### Computed volume per atom and density of crystals that contain boron

Here we have 9 crystals that contain boron. Their volume per atom and density were computed with PBE, using the unnamed plane-wave code. Unlike the other columns, the mean atomic mass needs no calculation, since the formula fixes it.

| crystal | structure | volume per atom (Å³) | mean atomic mass (u) | density (g/cm³) |
|---|---|---|---|---|
| MgB2Te4 | Immm | 34.1 | 79.5 | 3.9 |
| BBiTe3 | P4/mmm | 30.3 | 120.5 | 6.6 |
| B2Te | Pn-3m | 19.7 | 49.7 | 4.2 |
| BTe | WC type | 17.0 | 69.2 | 6.8 |
| B2P5 | P-3m1 | 15.3 | 25.2 | 2.7 |
| Sc3BN2 | P6/mmm | 13.1 | 28.9 | 3.7 |
| AuB | rock salt | 13.1 | 103.9 | 13.2 |
| ZrAl3B3N | Pm-3m | 11.8 | 27.3 | 3.8 |
| Nb3B5 | P-62m | 10.2 | 41.6 | 6.8 |

There is a clear tendency in the table for a higher density to come with a higher mean atomic mass. Look at Nb3B5 and MgB2Te4 to see that the rule is not strict: Nb3B5 has a higher density (6.8 g/cm³ against 3.9 g/cm³), but a lower mean atomic mass (41.6 u against 79.5 u).

Why is MgB2Te4 less dense than Nb3B5 when its atoms are heavier? Each atom takes up more room (34.1 Å³ against 10.2 Å³), and that explains it. At one end of the density range we find AuB with 13.2 g/cm³, and at the other end B2P5 with 2.7 g/cm³.